Listed here are mean nearest-neighbour distance and formation energy for 7 crystals of space group R3m. The values were obtained from calculations with PET-MAD-S 1.6 in UPET 0.3.1.

| crystal | mean nearest-neighbour distance (Å) | formation energy (eV/atom) |
|---|---|---|
| Si4Ge5C | 2.269 | 0.2519 |
| CdSiP2 | 2.297 | -0.0632 |
| CdGeP2 | 2.366 | -0.0168 |
| ZnCdSeS | 2.415 | -0.8577 |
| CdSnP2 | 2.506 | -0.1075 |
| CdHgSeS | 2.596 | -0.5177 |
| HgZnTe2 | 2.696 | -0.3834 |

In general, the formation energy is lower where the mean nearest-neighbour distance is larger. An exception is seen for HgZnTe2 and ZnCdSeS: HgZnTe2 has the larger mean nearest-neighbour distance of the two (2.696 Å against 2.415 Å), yet its formation energy is higher (-0.3834 eV/atom against -0.8577 eV/atom). The mean nearest-neighbour distance ranges from 2.269 Å for Si4Ge5C to 2.696 Å for HgZnTe2.